## Crystals of space group R-3m that contain sulfur and their band gaps

Below you'll find the band gaps of 9 crystals of space group R-3m that contain sulfur. Everything was calculated in VASP at the HSE06 level. The structures themselves were relaxed beforehand with PBEsol. The mean atomic mass is fixed by the formula alone and isn't an output of the calculations.

| crystal | band gap (eV) | mean atomic mass (u) |
|---|---|---|
| ScMn3S4 | 0.000 | 42.25 |
| CdSnS2 | 0.758 | 73.81 |
| CdPbS2 | 1.431 | 95.93 |
| Cu2S | 1.873 | 53.05 |
| Mg3ZnS4 | 2.820 | 33.32 |
| RbLuS2 | 3.208 | 81.14 |
| RbYS2 | 3.248 | 59.62 |
| NaLaS2 | 3.433 | 56.51 |
| RbLaS2 | 3.494 | 72.12 |

Of all the crystals listed, RbLaS2 comes out with the largest band gap, 3.494 eV, while ScMn3S4 has the smallest, 0.000 eV. As far as this table goes, mean atomic mass and band gap look unrelated. The 3 crystals that contain rubidium have a mean band gap of 3.317 eV, the rest 1.719 eV.